This table covers 11 sheets that contain sulfur. Its columns show the layer spacing and ionisation energy. Each value is the result of a calculation with rev-vdW-DF2, done in VASP.

```
crystal                   form  layer spacing (Å)  ionisation energy (eV)
Pt3Se4S2              2 layers               5.21                    5.36
PtSnSe2S2             2 layers               5.55                    5.63
SnS                   2 layers               5.65                    4.61
SnS2                  4 layers               5.87                    6.80
ZrHfSn2S8             2 layers               5.90                    6.77
TiS2                  4 layers               6.07                    6.42
WS2                   4 layers               6.22                    5.38
CdSnP2S6              2 layers               6.48                    5.81
MgSnP2S6              2 layers               6.54                    5.86
Bi2S3      parallel, S over Bi               9.50                    6.35
Ge2Sb2S5              2 layers              15.47                    5.57
```

The ionisation energy and the layer spacing show no clear link in this table. The layer spacing ranges from 5.21 Å for Pt3Se4S2 up to 15.47 Å for Ge2Sb2S5. Compare PtSnSe2S2 and Ge2Sb2S5. Their ionisation energy barely differs: 5.63 eV against 5.57 eV. Their layer spacing does: 5.55 Å against 15.47 Å.